11 crystals that contain magnesium, longitudinal speed of sound, elastic constant C44, volume per atom and shear modulus. All values calculated with PET-OMat-S in UPET 0.3.1.

| crystal | longitudinal speed of sound (km/s) | C44 (GPa) | volume per atom (Å³) | shear modulus (GPa) |
|---|---|---|---|---|
| MgMnBi (half-Heusler) | 2.8 | 13 | 23.95 | 8.7 |
| MgS (wurtzite) | 6.2 | 18 | 23.08 | 17.7 |
| MgZnTe2 (P-4m2) | 3.7 | 21 | 32.05 | 16.2 |
| MgS (zinc blende) | 6.3 | 28 | 23.10 | 19.6 |
| Ba2MgS3 (P-3m1) | 4.3 | 31 | 27.80 | 19.4 |
| MgNi3C (Pm-3m) | 6.5 | 47 | 11.05 | 67.4 |
| LiMgPd2 (Heusler) | 4.4 | 49 | 14.86 | 35.1 |
| MgCr4CoO8 (F-43m) | 7.8 | 98 | 10.91 | 80.5 |
| Lu2MgC2 (P-3m1) | 4.5 | 104 | 15.34 | 46.3 |
| MgAl4CoO8 (F-43m) | 8.9 | 132 | 9.76 | 95.1 |
| MgAl2O4 (spinel) | 9.6 | 140 | 9.74 | 102.2 |

MgZnTe2 has the largest volume per atom in the table (32.05 Å³), MgAl2O4 the smallest (9.74 Å³). In most cases, the larger the volume per atom, the lower the shear modulus.

One exception: MgZnTe2, with volume per atom 32.05 Å³, has a shear modulus of 16.2 GPa, while MgMnBi, with volume per atom 23.95 Å³, has 8.7 GPa. So MgZnTe2 has the larger volume per atom but its shear modulus is higher. Crystals that contain oxygen (3 of them) average 10.14 Å³ in volume per atom. The remaining crystals average 21.40 Å³.